Density and volume per atom for a set of crystals that contain tungsten

Here we list density and volume per atom for 8 crystals that contain tungsten. The calculations used r2SCAN+SOC and were run in the unnamed code. Unlike the other values, the mean atomic mass does not come from the calculations. It is fixed by the formula.

<table>
<tr><th>crystal</th><th>structure</th><th>density (g/cm³)</th><th>volume per atom (Å³)</th><th>mean atomic mass (u)</th></tr>
<tr><td>W18O49</td><td>P2/m</td><td>7.7</td><td>13.2</td><td>61</td></tr>
<tr><td>AlRu2W</td><td>Heusler</td><td>12.1</td><td>14.1</td><td>103</td></tr>
<tr><td>WP2</td><td>Cmc2_1</td><td>9.2</td><td>14.8</td><td>82</td></tr>
<tr><td>WSi2</td><td>I4/mmm</td><td>9.9</td><td>13.4</td><td>80</td></tr>
<tr><td>W2C</td><td>Pnnm</td><td>16.9</td><td>12.4</td><td>127</td></tr>
<tr><td>VW3</td><td>Cmmm</td><td>16.4</td><td>15.3</td><td>151</td></tr>
<tr><td>WC</td><td>rock salt</td><td>15.6</td><td>10.4</td><td>98</td></tr>
<tr><td>WTeO6</td><td>P4/mmm</td><td>6.3</td><td>13.4</td><td>51</td></tr>
</table>

The density is highest for W2C and lowest for WTeO6. The values are 16.9 g/cm³ and 6.3 g/cm³. Crystals with a higher density mostly have a higher mean atomic mass as well. There are exceptions. One exception is WSi2. It has a higher density than WP2 (9.9 g/cm³ against 9.2 g/cm³), but its mean atomic mass is lower (80 u against 82 u). WP2 has heavier atoms than WSi2, but a lower density. The atoms in WP2 are spread over more space: 14.8 Å³ per atom, compared with 13.4 Å³. That accounts for the difference.